Minimum direct gap and volume per atom computed for crystals of space group R3m

This table contains calculated values of the minimum direct gap and volume per atom for 9 crystals of space group R3m. The calculations were made with r2SCAN+SOC in the unnamed plane-wave code.

<table>
<tr><th>crystal</th><th>minimum direct gap (eV)</th><th>volume per atom (Å³)</th></tr>
<tr><td>Cd2TeSe</td><td>0.4</td><td>31.954</td></tr>
<tr><td>Mg2TeSe</td><td>2.1</td><td>29.887</td></tr>
<tr><td>ZnAlSbSe</td><td>0.4</td><td>26.230</td></tr>
<tr><td>Zn2TeSe</td><td>0.8</td><td>25.633</td></tr>
<tr><td>ZnCdSeS</td><td>1.6</td><td>24.007</td></tr>
<tr><td>Al4SbAsP2</td><td>1.0</td><td>23.168</td></tr>
<tr><td>In2O3</td><td>1.5</td><td>13.421</td></tr>
<tr><td>Ga2O3</td><td>2.7</td><td>10.189</td></tr>
<tr><td>Al2O3</td><td>5.1</td><td>9.027</td></tr>
</table>

A tendency is seen for the volume per atom to be smaller in crystals whose minimum direct gap is larger. An exception is Mg2TeSe: its minimum direct gap is larger than that of Al4SbAsP2 (2.1 eV against 1.0 eV), yet its volume per atom is larger (29.887 Å³ against 23.168 Å³).